For 6 crystals of the NiAs type that contain sulfur, the lattice parameter c, Fermi velocity and density were calculated with PBEsol, using ABINIT. The values are given in the table below. The mean atomic mass is included for reference. It is obtained from the formula, not from the calculations.

```
crystal   c (Å)  mean atomic mass (u)  mean Fermi velocity (×10⁵ m/s)  density (g/cm³)
HfS      6.9978                 105.3                             5.1             10.6
NbS      6.6017                  62.5                             5.2              6.9
CoS      5.0346                  45.5                             3.0              6.3
FeS      5.0129                  44.0                             2.6              6.2
CrS      5.6620                  42.0                             2.8              5.2
TiS      6.4067                  40.0                             2.8              4.7
```

Of the crystals listed, HfS has the largest lattice parameter c, at 6.9978 Å, and FeS the smallest, at 5.0129 Å. A higher Fermi velocity tends to go with a larger lattice parameter c in this table. CoS and TiS run against this tendency. Although CoS has the higher Fermi velocity (3.0 ×10⁵ m/s, compared with 2.8 ×10⁵ m/s for TiS), its lattice parameter c of 5.0346 Å is smaller than the 6.4067 Å of TiS.